# Maximum atomic spin moment and density of states near the Fermi level of point defects in crystals that contain cobalt

Let's start with the table. It has 14 point defects in crystals that contain cobalt, and the maximum atomic spin moment and density of states near the Fermi level for each come from calculations with r2SCAN+rVV10 in the unnamed plane-wave code.

| crystal | crystal structure | defect | max. spin moment of an atom (μB) | DOS within 0.4 eV of the Fermi level (states/eV per atom) |
|---|---|---|---|---|
| MnCo2Sn | Heusler | Pb-doped, cell of 32 atoms | 3.5 | 0.55 |
| FeCo2Si | Heusler | Cu-doped, cell of 32 atoms | 3.1 | 0.32 |
| Fe4Co3Ni | Im-3m | Zn-doped, cell of 32 atoms | 3.1 | 0.62 |
| GaFe3Co4 | P4/mmm | Ga-on-Fe antisite (site 3 of 3), cell of 32 atoms | 3.0 | 0.29 |
| AlFeCo2 | Heusler | Ir-doped, cell of 32 atoms | 3.0 | 0.33 |
| Al3Co | P4/mmm | Mn-doped, cell of 32 atoms | 2.8 | 0.43 |
| Al5Co4Pt | P4/mmm | Co-on-Al antisite (site 3 of 3), cell of 40 atoms | 2.2 | 0.36 |
| CoRh | R-3m | Au-doped, cell of 32 atoms | 2.2 | 0.96 |
| Co | hcp | Ir-doped, cell of 36 atoms | 1.8 | 0.82 |
| CoPtO2 | R-3m | 14.3% Ni | 1.4 | 0.24 |
| Al4CoNi3 | P4/mmm | Au-doped, cell of 64 atoms | 1.2 | 0.38 |
| NbAlCo2 | Heusler | Ga-doped, cell of 32 atoms | 1.2 | 0.24 |
| Co3Mo | P6_3/mmc | Ru-doped, cell of 24 atoms | 1.0 | 0.69 |
| CoPdO2 | R-3m | Cu-doped, cell of 28 atoms | 0.9 | 0.21 |

Among these crystals, Au-doped CoRh has the highest density of states near the Fermi level, 0.96 states/eV per atom, while Cu-doped CoPdO2 has the lowest, 0.21 states/eV per atom. For maximum atomic spin moment and density of states near the Fermi level, there's no clear pattern across the table.